**Calculated values of transverse speed of sound, formation energy, maximum zone-centre phonon frequency without LO shift and Young's modulus across crystals that contain nitrogen**

The table below lists the transverse speed of sound, formation energy, maximum zone-centre phonon frequency without LO shift and Young's modulus of 13 crystals that contain nitrogen, calculated with SevenNet-l3i5 in SevenNet 0.13.0.

```
crystal,transverse speed of sound (km/s),formation energy (eV/atom),"max. phonon at Γ, no LO shift (cm⁻¹)",Young's modulus (GPa)
TiV4CN4 (P3m1),5.1,-1.073,831.0,401.1
Ti3AlN2 (P6_3/mmc),4.6,-1.430,570.5,250.9
ZrMo3CN3 (P3m1),3.6,-0.548,602.9,288.7
Sr4InAuN2 (Amm2),1.8,-0.584,341.8,49.5
Ta7WCN5 (Amm2),2.4,-0.758,595.9,241.8
Zr2HfCN2 (I4/mmm),3.9,-1.516,577.2,349.5
ZrMoN2 (P-6m2),3.5,-0.969,695.3,260.1
ZrHfN (Cmmm),2.4,-1.266,473.2,151.9
HfMoN2 (C2/m),2.5,-0.978,539.0,189.9
AlGaInN3 (I4mm),3.4,-0.234,664.4,191.8
ScAlGaN3 (Imm2),4.4,-1.026,627.0,257.6
ZnAl6SnN8 (Pm),4.8,-1.052,754.4,242.7
GaN (wurtzite),4.0,-0.506,653.1,241.0
```

The highest transverse speed of sound in the table belongs to TiV4CN4, at 5.1 km/s, and the lowest to Sr4InAuN2, at 1.8 km/s. Sorting the table by transverse speed of sound shows the Young's modulus generally increasing as well, with some exceptions. Compare ZnAl6SnN8 with ZrMo3CN3: the former has the higher transverse speed of sound, at 4.8 km/s against 3.6 km/s, but its Young's modulus of 242.7 GPa is lower than the 288.7 GPa of ZrMo3CN3. Averaged over the 4 crystals that contain aluminium, the transverse speed of sound is 4.3 km/s. The remaining crystals average 3.2 km/s.